## A table of crystals of space group P-62m with their formation energy and maximum atomic spin moment

This table holds calculated formation energy and maximum atomic spin moment for 17 crystals of space group P-62m. The method was PBE, run in Quantum ESPRESSO 7.5.

| crystal | formation energy (eV/atom) | max. spin moment of an atom (μB) |
|---|---|---|
| MnPdAs | −0.2347 | 3.798 |
| CrPtAs | −0.1179 | 3.130 |
| CoMoGe | −0.0941 | 0.919 |
| FeCo2MoP2 | −0.5552 | 1.880 |
| CrFeCo2P2 | −0.5261 | 1.908 |
| Cu2PdRh3 | 0.0973 | 0.431 |
| CuPd2Rh3 | 0.1128 | 0.475 |
| MnNiP | −0.5562 | 2.342 |
| MnCuP | −0.1621 | 2.627 |
| MnCoP | −0.6079 | 2.686 |
| CrFePd2P2 | −0.2745 | 2.623 |
| Mn3Co3AsP2 | −0.4570 | 2.875 |
| MnAgP | 0.1576 | 3.910 |
| FePtAs | 0.0326 | 2.745 |
| CrFePt2P2 | −0.2771 | 2.386 |
| CrCuAs | 0.0790 | 3.479 |
| MnPtP | −0.3655 | 3.176 |

Sorting by formation energy does not sort by maximum atomic spin moment. In this set they seem unrelated. The formation energy ranges from −0.6079 eV/atom for MnCoP to 0.1576 eV/atom for MnAgP. For the 10 crystals that contain phosphorus, the formation energy averages −0.3624 eV/atom. For all the others it averages −0.0179 eV/atom. These results say nothing about whether each crystal can actually be made. Some of them exist only on paper.